## Crystals of space group P2: band gap and volume per atom

Calculated band gap and volume per atom are tabulated for 9 crystals of space group P2. Calculations were done with PBE+D3(BJ) in VASP. Mean atomic masses are taken from the formulas, not from the calculations.

| crystal | band gap (eV) | mean atomic mass (u) | volume per atom (Å³) |
|---|---|---|---|
| ZrHfF8 | 5.735 | 42 | 12.37 |
| Ta2AlBiSe8 | 0.000 | 102 | 23.83 |
| ScTa2BiSe8 | 0.286 | 104 | 24.37 |
| Ta2GaBiSe8 | 0.000 | 106 | 24.62 |
| Ta2InBiSe8 | 0.000 | 110 | 24.76 |
| TeSe5 | 0.204 | 87 | 25.52 |
| TeSe | 0.000 | 103 | 28.29 |
| HfTiI8 | 0.995 | 124 | 38.03 |
| ZrTiI8 | 1.019 | 115 | 38.15 |

No clear relation between the volume per atom and the band gap is seen in this table. The mean band gap is 0.082 eV for the 6 crystals that contain selenium and 2.583 eV for all others.